Here we collect the minimum direct gaps of 13 crystals that contain tin. The values come from calculations with r2SCAN, run in GPAW. The crystal structures had been relaxed with PBEsol before these calculations. The mean atomic mass is not a calculated result. It follows from the formula.

| crystal | structure | minimum direct gap (eV) | mean atomic mass (u) |
|---|---|---|---|
| TiSi2SnO8 | P3 | 4.195 | 29 |
| Li2SnO3 | Cmc2_1 | 2.675 | 30 |
| Mg2SnO4 | spinel | 2.713 | 33 |
| GeSnO3 | cubic perovskite | 2.735 | 48 |
| SnO2 | P6_3/mmc | 2.414 | 50 |
| Ba2TiSnO6 | Amm2 | 3.338 | 54 |
| Sr2HfSnO6 | I4/m | 5.049 | 57 |
| HfSnO4 | P2_1/m | 3.683 | 60 |
| Cs2SnCl6 | Fm-3m | 3.153 | 66 |
| SnPbO3 | cubic perovskite | 3.348 | 75 |
| BaSnS2 | R-3m | 1.601 | 80 |
| HfSnPb2O6 | Amm2 | 2.811 | 81 |
| Ge3SnTe4 | Cm | 0.273 | 106 |

There is no clear trend between the minimum direct gap and the mean atomic mass among these crystals. Sr2HfSnO6 has the largest minimum direct gap in the table, 5.049 eV. Ge3SnTe4 has the smallest, 0.273 eV. The 10 crystals that contain oxygen have a mean minimum direct gap of 3.296 eV. The others have a mean of 1.676 eV.